The table lists mean nearest-neighbour distance, density and maximum zone-centre phonon frequency without LO shift for 17 crystals that contain boron, calculated with PET-OMAD-S in UPET 0.3.1.

<table>
<tr><th>crystal</th><th>structure</th><th>mean nearest-neighbour distance (Å)</th><th>density (g/cm³)</th><th>max. phonon at Γ, no LO shift (cm⁻¹)</th></tr>
<tr><td>AlInBN3</td><td>Cm</td><td>1.7143</td><td>5.1</td><td>1191.4</td></tr>
<tr><td>AlBP2</td><td>P3m1</td><td>2.0809</td><td>2.6</td><td>680.1</td></tr>
<tr><td>Al3Ga2BN6</td><td>P3m1</td><td>1.8193</td><td>4.3</td><td>1118.9</td></tr>
<tr><td>B2SbN</td><td>P-4m2</td><td>1.8580</td><td>5.6</td><td>864.4</td></tr>
<tr><td>Al3B3PN5</td><td>Amm2</td><td>1.6204</td><td>2.8</td><td>1370.8</td></tr>
<tr><td>InB3P4</td><td>P-43m</td><td>2.0888</td><td>3.9</td><td>656.5</td></tr>
<tr><td>ScVB2</td><td>Pmn2_1</td><td>2.0531</td><td>4.6</td><td>758.2</td></tr>
<tr><td>Sc3InB</td><td>Pm-3m</td><td>2.5099</td><td>4.3</td><td>435.6</td></tr>
<tr><td>B3PN2</td><td>I-4m2</td><td>1.6615</td><td>3.3</td><td>1013.1</td></tr>
<tr><td>YIn2BN4</td><td>I4/mmm</td><td>1.8719</td><td>6.6</td><td>963.0</td></tr>
<tr><td>InBAs2</td><td>P-4m2</td><td>2.2699</td><td>5.7</td><td>566.0</td></tr>
<tr><td>AlB2AsP2</td><td>P3m1</td><td>2.0659</td><td>3.4</td><td>725.6</td></tr>
<tr><td>Sc3InBN5</td><td>I4mm</td><td>1.9279</td><td>5.0</td><td>1098.4</td></tr>
<tr><td>InBSbP</td><td>Pmm2</td><td>2.2016</td><td>5.4</td><td>771.3</td></tr>
<tr><td>B5SbAsP3</td><td>R3m</td><td>1.9973</td><td>4.3</td><td>774.1</td></tr>
<tr><td>Ga3InB2P6</td><td>P3m1</td><td>2.1771</td><td>4.1</td><td>687.4</td></tr>
<tr><td>Al2BAsP2</td><td>Imm2</td><td>2.1263</td><td>3.1</td><td>687.7</td></tr>
</table>

The density and the maximum zone-centre phonon frequency without LO shift vary largely independently of one another across the table. The 9 crystals that contain phosphorus have a mean density of 3.7 g/cm³, compared with 5.1 g/cm³ for the others.